Computed formation energy, net spin moment per atom and degree of spin polarisation near the Fermi level of crystals that contain zirconium

The following 9 crystals that contain zirconium were calculated with PBE. The program was SIESTA. The table shows their formation energy, net spin moment per atom and degree of spin polarisation near the Fermi level. The column for mean atomic mass is taken from the formula alone, not from the calculations.

| crystal | structure | formation energy (eV/atom) | mean atomic mass (u) | net moment per atom (μB) | degree of spin polarisation (%) |
|---|---|---|---|---|---|
| Zr2Co3Os | R-3m | −0.34 | 91.6 | 0.192 | 11.01 |
| YZrFe2Co2 | Imm2 | −0.20 | 68.3 | 0.841 | 47.04 |
| Zr2FeCo3 | R-3m | −0.32 | 69.2 | 0.529 | 33.76 |
| Zr2VRu3Si3 | Amm2 | −0.79 | 69.0 | 0.128 | 23.46 |
| ZrCr3N4 | R-3m | −0.91 | 37.9 | 0.990 | 35.93 |
| ZrRuPb2O6 | P4/mmm | −1.81 | 70.3 | 0.172 | 32.19 |
| Zr2Co3Ni | R-3m | −0.34 | 69.7 | 0.214 | 32.30 |
| ZrCo3Si4 | Pmm2 | −0.37 | 47.5 | 0.044 | 10.70 |
| ZrCrN2 | P4/mmm | −1.26 | 42.8 | 0.764 | 35.48 |

The net spin moment per atom and the degree of spin polarisation near the Fermi level tend to rise together. Where the net spin moment per atom is larger, the degree of spin polarisation near the Fermi level is mostly higher too. Compare Zr2Co3Os and Zr2VRu3Si3. The net spin moment per atom of Zr2Co3Os is larger, at 0.192 μB against 0.128 μB. Yet its degree of spin polarisation near the Fermi level is lower: 11.01 % against 23.46 %. The degree of spin polarisation near the Fermi level reaches its maximum for YZrFe2Co2 and its minimum for ZrCo3Si4. The two values are 47.04 % and 10.70 %.